# Computed mean nearest-neighbour distance and surface energy for films that contain phosphorus

The mean nearest-neighbour distance and surface energy of 16 films that contain phosphorus were computed with SevenNet-0 in SevenNet. The table collects the results.

\begin{tabular}{lrrrr}
\hline
crystal & crystal structure & film & mean nearest-neighbour distance (Å) & surface energy (J/m²) \\
\hline
FeP4(001) & C2/c & 13.7 Å & 2.183 & 0.38 \\
WP2(100) & Cmc2\_1 & 9.5 Å & 2.289 & 1.42 \\
Pd3P(010) & Pnma & 7.4 Å & 2.314 & 0.96 \\
GaP(10-10) & wurtzite & 6.6 Å & 2.320 & 0.62 \\
BaNi2P2(101) & I4/mmm & 3.8 Å & 2.350 & 0.72 \\
AlP(11-20) & wurtzite & 9.7 Å & 2.350 & 0.78 \\
AlGaAsP(010) & Cm & 17.7 Å & 2.390 & 0.67 \\
ZnSnP2(110) & I-42d & 7.9 Å & 2.405 & 0.54 \\
TaNbP2(010) & Pmm2 & 11.6 Å & 2.499 & 2.06 \\
TaNbAsP(100) & Imm2 & 5.0 Å & 2.509 & 1.94 \\
TaNb2P3(11-20) & P-6m2 & 5.0 Å & 2.518 & 1.77 \\
Ta2AsP(010) & Imm2 & 5.1 Å & 2.537 & 1.88 \\
ZrNbP(001) & Pnma & 16.5 Å & 2.613 & 1.99 \\
In2SbP(11-20) & R3m & 8.8 Å & 2.646 & 0.32 \\
BaCd2P2(10-11) & P-3m1 & 6.9 Å & 2.737 & 0.32 \\
NaSrP(10-10) & P-62m & 6.7 Å & 2.891 & 0.58 \\
\hline
\end{tabular}

For the 4 crystals that contain niobium, the mean surface energy is 1.94 J/m², against 0.77 J/m² for the rest. No clear relation between the surface energy and the mean nearest-neighbour distance is apparent in these data.